# Crystals of space group P4/nmm that contain antimony: elastic constant C12 and lattice parameter a

Calculations with PBEsol, performed in the unnamed plane-wave code, provide the elastic constant C12 and lattice parameter a of the 15 crystals of space group P4/nmm that contain antimony gathered in the following table.

<table>
<tr><th>crystal</th><th>C12 (GPa)</th><th>a (Å)</th></tr>
<tr><td>BaZnPdSb2</td><td>54.91</td><td>4.7637</td></tr>
<tr><td>NaMgSb</td><td>6.37</td><td>4.6109</td></tr>
<tr><td>LaPdSb2</td><td>54.85</td><td>4.4719</td></tr>
<tr><td>La2SbTe3</td><td>56.81</td><td>4.4220</td></tr>
<tr><td>LaAuSb2</td><td>54.38</td><td>4.4199</td></tr>
<tr><td>LaAgSb2</td><td>56.90</td><td>4.3770</td></tr>
<tr><td>ThSbTe</td><td>75.54</td><td>4.3764</td></tr>
<tr><td>ThSb2</td><td>77.15</td><td>4.3727</td></tr>
<tr><td>YScSb</td><td>60.78</td><td>4.2863</td></tr>
<tr><td>PaSb2</td><td>90.60</td><td>4.2831</td></tr>
<tr><td>ThSbSe</td><td>89.29</td><td>4.2310</td></tr>
<tr><td>LiMgSb</td><td>31.50</td><td>4.2128</td></tr>
<tr><td>LaCrSbO</td><td>57.90</td><td>4.1894</td></tr>
<tr><td>ThSbS</td><td>93.13</td><td>4.1386</td></tr>
<tr><td>TaSiSb</td><td>99.84</td><td>3.6359</td></tr>
</table>

The highest elastic constant C12 in the table belongs to TaSiSb (99.84 GPa), and the lowest to NaMgSb (6.37 GPa). Crystals with a larger lattice parameter a tend to have a lower elastic constant C12. Not every pair follows this pattern. Although LaAgSb2 has a larger lattice parameter a than LiMgSb, 4.3770 Å versus 4.2128 Å, its elastic constant C12 of 56.90 GPa is higher than that of LiMgSb, which is 31.50 GPa. The series ThSbS 93.13 GPa, ThSbSe 89.29 GPa, ThSbTe 75.54 GPa shows the elastic constant C12 falling at every step as one element descends its group.